### Maximum shift of a host atom and defect formation energy of oxygen interstitials in crystals that contain oxygen, calculated values

Using SevenNet-l3i5 in SevenNet, we calculated the maximum shift of a host atom and defect formation energy of 11 oxygen interstitials in crystals that contain oxygen, which the table below summarizes.

| crystal | crystal structure | defect | max. shift of a host atom (Å) | defect formation energy (eV) |
|---|---|---|---|---|
| HfTiSi2O8 | Cmmm | O interstitial, cell of 25 atoms | 0.71 | 1.60 |
| SiGeO4 | Cmmm | O interstitial, +2% biaxial strain in the (001) plane, cell of 25 atoms | 0.72 | 3.10 |
| SnSiO4 | Cmmm | O interstitial, cell of 25 atoms | 0.72 | 1.90 |
| BaCaNb2O6 | Amm2 | O interstitial, cell of 31 atoms | 0.73 | −2.22 |
| La2Ti2O7 | Cmc2_1 | O interstitial, cell of 45 atoms | 0.74 | 1.10 |
| MgZnAl4O8 | F-43m | O interstitial, cell of 29 atoms | 0.79 | 2.77 |
| Mg2SiGeO6 | R3 | O interstitial, cell of 41 atoms | 0.83 | 2.45 |
| Si3GeO8 | C2 | O interstitial, cell of 25 atoms | 0.84 | 2.00 |
| MgZn4CdO6 | Cm | O interstitial, cell of 25 atoms | 0.88 | 1.81 |
| LuYSi2O7 | C2 | O interstitial, cell of 34 atoms | 1.00 | 1.79 |
| Ba3Ti2TaO9 | P4/mmm | O interstitial, cell of 31 atoms | 2.11 | 0.04 |

The maximum shift of a host atom is largest for the O interstitial in Ba3Ti2TaO9 (2.11 Å) and smallest for the O interstitial in HfTiSi2O8 (0.71 Å). The defect formation energy and the maximum shift of a host atom show no clear relation in this set. Averaged over the 3 crystals that contain titanium, the maximum shift of a host atom is 1.19 Å, against 0.81 Å for the other crystals. The defects carry no charge, and their energies assume exchange of atoms with the pure elements.